## Calculated Young's modulus and minimum optical phonon frequency for crystals that contain antimony

We consider 9 crystals that contain antimony. Their Young's modulus and minimum optical phonon frequency were computed in UPET at the PET-MAD-S 1.6+D3(BJ) level and are listed below.

\begin{tabular}{lrr}
\hline
crystal & Young's modulus (GPa) & min. optical phonon at Γ (cm⁻¹) \\
\hline
Sr2InSbN4 (C2/m) & 196.34 & 105.5 \\
BiSb3Te4Se2 (Pm) & 43.10 & 41.0 \\
Bi4Sb2Te9 (C2/m) & 39.32 & 34.2 \\
Bi3SbS6 (R3m) & 54.40 & 19.6 \\
Sb2SeSI2 (Pmn2\_1) & 28.17 & 26.6 \\
ZnCdSb3I (Cc) & 43.43 & 31.4 \\
Sb2Se3 (R-3m) & 55.61 & 53.4 \\
Ga4SbAsP2 (I-4) & 105.57 & 79.4 \\
Ga2InSb3 (Cm) & 67.08 & 39.3 \\
\hline
\end{tabular}

- Of all entries, Sr2InSbN4 has the highest minimum optical phonon frequency (105.5 cm⁻¹). At the other end stands Bi3SbS6, with 19.6 cm⁻¹.
- The minimum optical phonon frequency and the Young's modulus tend to rise together. Where the minimum optical phonon frequency is higher, the Young's modulus is mostly higher too.
- Bi4Sb2Te9 is an exception. Its minimum optical phonon frequency is higher than that of Bi3SbS6 (34.2 cm⁻¹ against 19.6 cm⁻¹). Yet its Young's modulus, 39.32 GPa, is lower than that of Bi3SbS6, 54.40 GPa.
- Of the crystals listed, 3 contain bismuth. Their mean minimum optical phonon frequency is 31.6 cm⁻¹. The mean for the remainder is 55.9 cm⁻¹.

These calculations cannot tell us whether every crystal listed can be made. Some are known only on paper.